For 11 crystals of space group R3m that contain carbon, the Fermi velocity and density of states near the Fermi level were calculated with SCAN in VASP. The results follow. Relaxation of the structures was done separately, with PBE, before the present calculations. The mean atomic mass is not a computed result. It follows from the chemical formula.

| crystal | mean Fermi velocity (×10⁵ m/s) | DOS within 0.2 eV of the Fermi level (states/eV per atom) | mean atomic mass (u) |
|---|---|---|---|
| HfWCN | 6.6 | 0.30 | 97 |
| TiWC | 2.6 | 0.66 | 81 |
| HfTiC | 3.3 | 0.61 | 79 |
| TaVSiC | 3.5 | 0.88 | 68 |
| TiTaAlC | 3.8 | 0.32 | 67 |
| TiWCN | 6.4 | 0.32 | 64 |
| ZrMoCN | 5.0 | 0.37 | 53 |
| TiNbCN | 6.4 | 0.34 | 42 |
| Si2GeC | 6.3 | 0.19 | 35 |
| TiVCN | 4.3 | 0.42 | 31 |
| Si3C | 6.5 | 0.16 | 24 |

A higher Fermi velocity generally goes with a lower density of states near the Fermi level. Compare ZrMoCN and TiTaAlC. The Fermi velocity is higher for ZrMoCN (5.0 ×10⁵ m/s) than for TiTaAlC (3.8 ×10⁵ m/s), while the density of states near the Fermi level is higher for ZrMoCN (0.37 states/eV per atom) than for TiTaAlC (0.32 states/eV per atom). Of all entries, TaVSiC has the highest density of states near the Fermi level, at 0.88 states/eV per atom. Si3C has the lowest, at 0.16 states/eV per atom.